This report covers 14 crystals that contain oxygen. Their maximum zone-centre phonon frequency without LO shift and mean nearest-neighbour distance were obtained from PBEsol calculations carried out in VASP and are given in the following table.

| crystal | max. phonon at Γ, no LO shift (cm⁻¹) | mean nearest-neighbour distance (Å) |
|---|---|---|
| Ba2ScTaO6 (Fm-3m) | 813 | 2.191 |
| Ba2ScNbO6 (Fm-3m) | 793 | 2.184 |
| YGaO3 (cubic perovskite) | 739 | 2.053 |
| ZnCdSnO4 (Pmma) | 669 | 2.033 |
| Zn2CdO3 (Imm2) | 531 | 2.006 |
| Ta2ZnO6 (P4_2/mnm) | 878 | 1.993 |
| TaVO4 (P-4m2) | 698 | 1.986 |
| LuYTa2O8 (P2) | 807 | 1.972 |
| Ga2CO (P3m1) | 653 | 1.968 |
| LuYAl2O6 (I-42m) | 802 | 1.949 |
| ScAl2GaO6 (Imm2) | 766 | 1.880 |
| MnSiO3 (R-3) | 761 | 1.831 |
| SiGeO4 (P2_1/c) | 777 | 1.788 |
| CsCdN3O6 (R3) | 1384 | 1.532 |

Within this set of crystals, the mean nearest-neighbour distance gives no reliable indication of the maximum zone-centre phonon frequency without LO shift. The mean nearest-neighbour distance ranges from 1.532 Å for CsCdN3O6 to 2.191 Å for Ba2ScTaO6. Although the mean nearest-neighbour distance of Zn2CdO3 (2.006 Å) is close to that of Ta2ZnO6 (1.993 Å), their maximum zone-centre phonon frequencies without LO shift differ markedly, at 531 cm⁻¹ and 878 cm⁻¹.